### Table of electron affinity, minimum direct gap and ionisation energy for films with (11-20) faces

Below are calculated values of electron affinity, minimum direct gap and ionisation energy for 10 films with (11-20) faces. All calculations used r2SCAN in GPAW. Structures: relaxed in advance with LDA, not with the method used for these values.

| crystal | crystal structure | film | electron affinity (eV) | minimum direct gap (eV) | ionisation energy (eV) |
|---|---|---|---|---|---|
| Ga3SbAsP(11-20) | P3m1 | 6.0 Å | 4.838 | 0.521 | 5.202 |
| BeGeAs2(11-20) | R3m | 7.6 Å | 4.779 | 0.882 | 5.165 |
| GaBP2(11-20) | R3m | 7.0 Å | 4.593 | 1.296 | 5.591 |
| CdHgTeSe(11-20) | P3m1 | 8.8 Å | 4.213 | 1.417 | 5.627 |
| Al2BiAs(11-20) | R3m | 8.4 Å | 3.987 | 1.400 | 4.924 |
| GaInAsP(11-20) | R3m | 8.1 Å | 3.886 | 1.764 | 5.349 |
| GaP(11-20) | wurtzite | 7.6 Å | 3.757 | 2.163 | 5.810 |
| GaInBiAs(11-20) | P3m1 | 4.3 Å | 3.488 | 1.623 | 5.111 |
| NaAlSeS(11-20) | R3m | 16.2 Å | 2.681 | 2.520 | 5.111 |
| NaYF4(11-20) | R-3m | 7.7 Å | 0.824 | 6.994 | 7.818 |

Ga3SbAsP(11-20) has the largest electron affinity in the table, 4.838 eV, and NaYF4(11-20) the smallest, 0.824 eV. Sorting by electron affinity shows a tendency: a larger electron affinity is usually paired with a smaller minimum direct gap. One exception is CdHgTeSe(11-20) against Al2BiAs(11-20): CdHgTeSe(11-20) has the larger electron affinity (4.213 eV against 3.987 eV), yet its minimum direct gap is larger (1.417 eV against 1.400 eV).